Calculated values of effective hole mass, band gap, formation energy and effective electron mass for crystals that contain strontium

The table lists the effective hole mass, band gap, formation energy and effective electron mass of 15 crystals that contain strontium, which we calculate with PBEsol in VASP. PBEsol usually gives band gaps smaller than those measured. Calculations of this kind do not show whether all of these crystals can be made, and some exist only on paper.

```
crystal        structure  hole mass (mₑ)  band gap (eV)  formation energy (eV/atom)  electron mass (mₑ)
SrCl2           fluorite             1.0            5.2                       -2.55               0.376
Sr6GaAs5        P6_3/mcm             0.8            0.5                       -1.03               0.240
BaSr2Nb2O8           R3m             2.5            4.3                       -2.97               0.433
NaSrP              P-62m             0.3            1.3                       -0.81               0.192
SrCaTi2O6          Fm-3m             1.1            1.8                       -3.25               0.531
BaSrZrSnO6        P4/mmm             1.3            2.0                       -2.86               0.345
SrLaInO4            I4mm             0.7            2.8                       -2.59               0.702
SrAg2S2            P-3m1             0.3            0.7                       -0.91               0.137
SrCaTi2O6           Pmm2             1.3            2.0                       -3.25               0.589
Sr4MgCdSi4O14        P-4             2.8            3.9                       -2.92               0.460
Sr2HfTiO6           P4/m             1.2            2.4                       -3.37               0.643
SrPbO2              Pma2             0.3            1.1                       -1.97               0.232
CsSr2AsCl2         P-6m2             0.7            0.5                       -1.70               0.258
BaSrI2F2            R-3m             0.7            2.1                       -2.67               0.726
SrZrAl2O6          I-42m             1.0            2.8                       -3.15               1.249
```

We see effective hole mass and formation energy move in opposite directions in most rows: a crystal with a larger effective hole mass usually has a lower formation energy. The tendency does not hold for Sr4MgCdSi4O14 and Sr2HfTiO6. Although Sr4MgCdSi4O14 has the larger effective hole mass of the two, 2.8 mₑ against 1.2 mₑ, its formation energy of -2.92 eV/atom is higher than the -3.37 eV/atom of Sr2HfTiO6. A second exception involves BaSrZrSnO6 and SrZrAl2O6: BaSrZrSnO6 has the larger effective hole mass (1.3 mₑ against 1.0 mₑ), yet its formation energy is higher than that of SrZrAl2O6 (-2.86 eV/atom against -3.15 eV/atom). Among the crystals that contain oxygen, 9 in all, the mean effective hole mass is 1.4 mₑ. For the rest it is 0.6 mₑ.